Outward shift of the neighbours and maximum gap near the Fermi level of point defects in crystals that contain gallium

We report here the outward shift of the neighbours and maximum gap near the Fermi level of 10 point defects in crystals that contain gallium, as calculated at the PBE level in VASP.

```
crystal     crystal structure                                             defect  mean outward shift of neighbours (Å)  max. gap near the Fermi level (eV)
Sc2AlGaN4              P4/mmm                Al-on-Ga antisite, cell of 32 atoms                                 −0.06                               0.359
AlGa2InO6                  Cm  In-on-Ga antisite (4-fold site), cell of 30 atoms                                  0.16                               1.997
Al2GaInO6                  R3  In-on-Al antisite (site 1 of 2), cell of 40 atoms                                  0.16                               2.820
GaInO3                    R32                Ga-on-In antisite, cell of 40 atoms                                 −0.12                               1.324
AlGa3In2N6                 Pm  Al-on-Ga antisite (site 3 of 3), cell of 24 atoms                                 −0.05                               0.633
Ga2CoO4                spinel                       Ga vacancy, cell of 27 atoms                                  0.18                               0.246
AlGa6InN8                  Cm  Al-on-Ga antisite (site 1 of 6), cell of 32 atoms                                 −0.05                               1.447
GaInAs2                   R3m                As-on-Ga antisite, cell of 28 atoms                                  0.11                               0.323
Al2GaN3                Cmc2_1                Al-on-Ga antisite, cell of 24 atoms                                 −0.05                               3.296
AlGaO3                     Cm  Al-on-Ga antisite (6-fold site), cell of 30 atoms                                 −0.06                               3.061
```

Of the crystals considered, the Al-on-Ga antisite in Al2GaN3 has the largest maximum gap near the Fermi level, at 3.296 eV, whereas the Ga vacancy in Ga2CoO4, at 0.246 eV, has the smallest. The data show no consistent trend linking the outward shift of the neighbours to the maximum gap near the Fermi level. Separating the table into the 7 crystals that contain aluminium and the others gives mean maximum gaps near the Fermi level of 1.945 eV and 0.631 eV respectively.